In this section we turn to 18 crystals that contain oxygen, whose maximum zone-centre phonon frequency without LO shift and elastic constant C12 were calculated with PET-MAD-S 1.6 using UPET 0.3.1 and are set out in the table below.

\begin{tabular}{lrr}
\hline
crystal & max. phonon at Γ, no LO shift (cm⁻¹) & C12 (GPa) \\
\hline
AgWO3 (cubic perovskite) & 621.80 & 132.57 \\
NiCu2O3 (P4\_2/mmc) & 635.03 & 78.70 \\
BaCdW2O8 (I-4) & 954.66 & 67.79 \\
CoPtSeO (R3m) & 623.10 & 122.77 \\
HfCdMoO6 (P312) & 754.38 & 156.06 \\
MgMoO4 (I4\_1/a) & 854.80 & 118.30 \\
TcO3 (ReO3 type) & 632.57 & 56.61 \\
ZnGeO3 (R-3) & 704.81 & 163.18 \\
ZnO (rock salt) & 256.08 & 142.57 \\
MgSiO3 (R-3c) & 1078.48 & 93.34 \\
MgO (rock salt) & 404.01 & 88.61 \\
Ta3VO10 (P-4) & 1012.13 & -2.20 \\
ZrHfGe2O8 (I-4) & 791.49 & 177.42 \\
ReMoO6 (P4/mmm) & 809.87 & 60.62 \\
Ti2VAlO8 (I-4) & 830.64 & 176.14 \\
CaIn2O4 (spinel) & 601.00 & 119.07 \\
Ga2O3 (R-3c) & 684.77 & 176.88 \\
CdO (zinc blende) & 343.16 & 105.43 \\
\hline
\end{tabular}

Of the crystals listed, ZrHfGe2O8 has the highest elastic constant C12, 177.42 GPa, and Ta3VO10 the lowest, at -2.20 GPa. In this table the maximum zone-centre phonon frequency without LO shift does not follow the elastic constant C12 in any evident manner.